# Table of band gap, electron affinity and ionisation energy for films with (010) faces

Calculations with LDA in VASP gave the band gap, electron affinity and ionisation energy of the 13 films with (010) faces listed here. Structural relaxation had been carried out earlier with a different method, r2SCAN.

| crystal | crystal structure | film | band gap (eV) | electron affinity (eV) | ionisation energy (eV) |
|---|---|---|---|---|---|
| Al2SiGeO7(010) | Cm | 11.8 Å | 2.90 | 4.45 | 7.354 |
| Ge2Sb2Te5(010) | Cm | 6.0 Å | 0.67 | 4.09 | 4.754 |
| PbF2(010) | Pnma | 5.8 Å | 4.30 | 2.06 | 6.365 |
| Na5LiC6(010) | Imm2 | 12.1 Å | 3.30 | 1.63 | 4.932 |
| Ag2S3(010) | Fdd2 | 12.3 Å | 1.26 | 4.27 | 5.528 |
| Al2Ga3InSb6(010) | Cm | 19.7 Å | 0.39 | 4.38 | 4.770 |
| RbK2Cl3(010) | Immm | 6.4 Å | 4.71 | 1.61 | 6.321 |
| LaCO(010) | C2/m | 7.9 Å | 2.71 | 2.11 | 4.824 |
| Au2O3(010) | Fdd2 | 12.8 Å | 0.25 | 6.62 | 6.869 |
| ZnSnAsP(010) | Cc | 12.2 Å | 0.47 | 4.70 | 5.176 |
| GeSnN2(010) | Ima2 | 11.5 Å | 0.64 | 4.03 | 4.670 |
| Na2HfZnO4(010) | C2/m | 7.8 Å | 1.55 | 2.91 | 4.454 |
| Na3In2CoO6(010) | C2/m | 14.1 Å | 0.52 | 3.52 | 4.039 |

The band gap ranged from 0.25 eV for Au2O3(010) to 4.71 eV for RbK2Cl3(010). The table showed a tendency for crystals of larger electron affinity to have a smaller band gap.

The tendency did not hold for Al2SiGeO7(010) and Na3In2CoO6(010). With a larger electron affinity (4.45 eV against 3.52 eV), Al2SiGeO7(010) nevertheless had the larger band gap of the two (2.90 eV against 0.52 eV). With an electron affinity of 4.45 eV, Al2SiGeO7(010) was close to Al2Ga3InSb6(010) (4.38 eV), but its band gap of 2.90 eV differed clearly from the 0.39 eV of Al2Ga3InSb6(010).